**Net spin moment per atom and elastic constant C44 of crystals of space group Fm-3m**

For 8 crystals of space group Fm-3m, the table gives the net spin moment per atom and elastic constant C44 that PBEsol calculations in the unnamed code yield. Unlike the other columns, the mean atomic mass comes from the formula alone, not from the calculations.

```
crystal    net moment per atom (μB)  mean atomic mass (u)  C44 (GPa)
MgMnF6                         0.38                 24.15       23.2
CaMnF6                         0.38                 26.13        9.7
SrMnF6                         0.38                 32.07        6.8
K6MnCl8                        0.33                 38.21        7.3
Sr2VReS6                       0.01                 60.48       33.2
Ba2TaRuO6                      0.10                 65.27       80.8
Ba2TlRuO6                      0.30                 67.61       51.2
Ni7Au                          0.50                 75.98      128.0
```

As a rule, the elastic constant C44 is higher where the mean atomic mass is higher. The tendency does not hold for SrMnF6 and MgMnF6. Although SrMnF6 has a higher mean atomic mass (32.07 u against 24.15 u), its elastic constant C44 is lower than that of MgMnF6 (6.8 GPa against 23.2 GPa). The mean elastic constant C44 is 11.8 GPa among the 4 crystals that contain manganese, compared with 73.3 GPa among the others. The lowest elastic constant C44 belongs to SrMnF6 (6.8 GPa), the highest elastic constant C44 to Ni7Au (128.0 GPa). When one element moves down its group and the rest stays the same, the elastic constant C44 decreases each time: MgMnF6 23.2 GPa, CaMnF6 9.7 GPa, SrMnF6 6.8 GPa.